### Crystals that contain indium: minimum direct gaps

For 13 crystals that contain indium, the minimum direct gaps were calculated with HSE06. The calculations were done in the unnamed plane-wave code. The table shows the results. A relaxation with r2SCAN was done first. The calculations here use the resulting structures. The calculations did not produce the mean atomic mass. It was worked out from the formula.

\begin{tabular}{lrrr}
\hline
crystal & structure & minimum direct gap (eV) & mean atomic mass (u) \\
\hline
AlIn2SbP2 & P3m1 & 0.935 & 73 \\
GaIn3Sb2AsP & Pm & 0.459 & 95 \\
In2AgAsSe2 & I-4m2 & 0.552 & 95 \\
GaIn3O6 & R3 & 3.089 & 51 \\
AlIn4N5 & R3m & 0.959 & 56 \\
In2Pb3O6 & I4/mmm & 2.209 & 86 \\
InBN2 & R3m & 1.949 & 38 \\
In6SbAs2P3 & P31m & 0.571 & 88 \\
GaIn6As7 & R3m & 0.317 & 92 \\
In2CuAsSe2 & I-4m2 & 0.475 & 88 \\
Al2In3N5 & I-4m2 & 1.527 & 47 \\
In2CuAgTe4 & I-4 & 0.932 & 114 \\
InN & wurtzite & 0.692 & 64 \\
\hline
\end{tabular}

The table spans values of the minimum direct gap from 0.317 eV to 3.089 eV. The top value is found for GaIn3O6. The bottom value is found for GaIn6As7. Most crystals with a higher mean atomic mass show a smaller minimum direct gap. This does not have to hold for every pair. Comparing In2CuAgTe4 and In2CuAsSe2 shows an exception. The mean atomic mass is higher for In2CuAgTe4 (114 u) than for In2CuAsSe2 (88 u). The minimum direct gap, however, is larger for In2CuAgTe4 (0.932 eV) than for In2CuAsSe2 (0.475 eV). The tendency also fails for In2Pb3O6 and AlIn4N5. In2Pb3O6 has a mean atomic mass of 86 u, while AlIn4N5 has 56 u. So In2Pb3O6 has the higher mean atomic mass. Its minimum direct gap is larger, though, with 2.209 eV against 0.959 eV for AlIn4N5. I split the table into two groups. The 5 crystals that contain arsenic have a mean minimum direct gap of 0.475 eV. For the rest, the mean is 1.536 eV.